Below are effective electron mass, effective hole mass and minimum direct gap of 8 crystals of three elements, all computed with SCAN in VASP 6.6.1. The structures used here were relaxed with r2SCAN+rVV10 in advance.

```
crystal   structure  electron mass (mₑ)  hole mass (mₑ)  minimum direct gap (eV)
Ge4TeSe3         Pm                 0.3            0.37                     0.91
WMoTe4        P-6m2                 0.5            0.50                     0.98
WMoSe4        P-6m2                 0.6            0.91                     1.34
WMoS4         P-6m2                 0.6            0.72                     1.55
AlSnTe3       P-31m                 0.1            0.52                     0.94
Ge2TeSe      Pmn2_1                 0.3            0.21                     0.72
PtSnS4         P2/m                 0.5            0.82                     1.70
W3Te4Se2       P3m1                 0.4            0.60                     0.35
```

The largest minimum direct gap belongs to PtSnS4 (1.70 eV), the smallest to W3Te4Se2 (0.35 eV). Crystals with a larger minimum direct gap mostly have a larger effective electron mass as well. Against this tendency, the minimum direct gap of AlSnTe3 exceeds that of W3Te4Se2 (0.94 eV against 0.35 eV), while its effective electron mass is smaller: 0.1 mₑ against 0.4 mₑ. In the series WMoS4 1.55 eV, WMoSe4 1.34 eV, WMoTe4 0.98 eV, one element moves down its group and the minimum direct gap falls at each step. For the 5 crystals that contain tellurium, the mean minimum direct gap comes to 0.78 eV. The remaining crystals give 1.53 eV.